Calculations with optB88-vdW in VASP give the density of states near the Fermi level and work function of 6 single layers that contain selenium, collected in the table. Prior relaxation of the structures used PBE+D3(BJ).

| crystal | DOS within 0.2 eV of the Fermi level (states/eV per atom) | work function (eV) |
|---|---|---|
| TaSe2 | 0.62 | 4.89 |
| HfTaSe4 | 0.38 | 5.00 |
| VSe2 | 0.60 | 5.23 |
| TaSnSe4 | 0.43 | 5.53 |
| TiSnSe4 | 0.21 | 5.89 |
| ZrSnSe4 | 0.22 | 6.04 |

A larger work function mostly goes with a lower density of states near the Fermi level. The trend does not hold for VSe2 and HfTaSe4. Although the work function of VSe2 is larger (5.23 eV versus 5.00 eV), its density of states near the Fermi level, 0.60 states/eV per atom, is higher than that of HfTaSe4, 0.38 states/eV per atom. TaSe2 has the highest density of states near the Fermi level in the table at 0.62 states/eV per atom, while TiSnSe4 has the lowest at 0.21 states/eV per atom.